All 10 point defects in crystals that contain selenium in the table were calculated in UPET with PET-OMat-S+D3(BJ), and the defect formation energy and maximum shift of a host atom given are the resulting values.

| crystal | crystal structure | defect | defect formation energy (eV) | max. shift of a host atom (Å) |
|---|---|---|---|---|
| WMoSe2S2 | P-6m2 | Mo-on-W antisite, cell of 24 atoms | −0.37 | 0.01 |
| TiSnSeS3 | P3m1 | Sn interstitial, cell of 25 atoms | 0.32 | 0.45 |
| PtSnSe2S2 | P3m1 | Se-on-Pt antisite, cell of 24 atoms | 1.76 | 0.16 |
| Ga7InSe8 | Cm | Ga vacancy (site 2 of 7), cell of 31 atoms | 1.76 | 1.14 |
| Sn2SeS3 | – | S vacancy, sheet, cell of 35 atoms | 1.82 | 0.64 |
| Al4TeSeS2 | P3m1 | S vacancy (site 2 of 2), cell of 71 atoms | 4.09 | 0.24 |
| Mo2TeSeS2 | P3m1 | Se-on-Mo antisite (next to 3 S and 3 Te), cell of 24 atoms | 4.16 | 0.19 |
| WSe2 | P6_3/mmc | Se interstitial, cell of 25 atoms | 4.34 | 1.72 |
| WMoSeS3 | P3m1 | W vacancy (site 1 of 2), cell of 35 atoms | 5.88 | 0.10 |
| Mo2Se3S | Imm2 | Mo vacancy (next to 4 S and 2 Se), cell of 23 atoms | 5.94 | 0.10 |

Across these crystals, the defect formation energy and the maximum shift of a host atom do not appear to be related in any obvious way. The mean maximum shift of a host atom is 0.10 Å for the 4 crystals that contain molybdenum and 0.72 Å for all the others.